# Worked example: band gaps of crystals that contain chlorine

In this exercise we work with 8 crystals that contain chlorine, whose band gaps were computed at the LDA level in GPAW. Structural relaxation was not part of these runs: it had been done before with rev-vdW-DF2. Only the mean atomic mass was obtained without calculation, simply from the formula.

<table>
<tr><th>crystal</th><th>structure</th><th>mean atomic mass (u)</th><th>band gap (eV)</th></tr>
<tr><td>CdSiCl6</td><td>R3</td><td>44.1</td><td>3.3</td></tr>
<tr><td>ZrHfCl6</td><td>P-31m</td><td>60.3</td><td>0.0</td></tr>
<tr><td>PbCSNCl</td><td>P2_1/m</td><td>60.1</td><td>2.6</td></tr>
<tr><td>LiAuReCl6</td><td>R3</td><td>67.0</td><td>0.3</td></tr>
<tr><td>HfCl3</td><td>P-31m</td><td>71.2</td><td>0.0</td></tr>
<tr><td>CdPbAsCl</td><td>P3m1</td><td>107.5</td><td>0.0</td></tr>
<tr><td>HfGeCl6</td><td>R-3m</td><td>58.0</td><td>2.9</td></tr>
<tr><td>HfCl3</td><td>C2/m</td><td>71.2</td><td>0.0</td></tr>
</table>

If the rows are compared pairwise, the one with the larger band gap usually has the lower mean atomic mass. LiAuReCl6 runs against this trend. Its band gap is larger than that of ZrHfCl6 (0.3 eV against 0.0 eV), yet its mean atomic mass is higher (67.0 u against 60.3 u).

With LDA, calculated band gaps usually come out smaller than the measured values. These calculations say nothing about whether each crystal can be made, and some are known only on paper.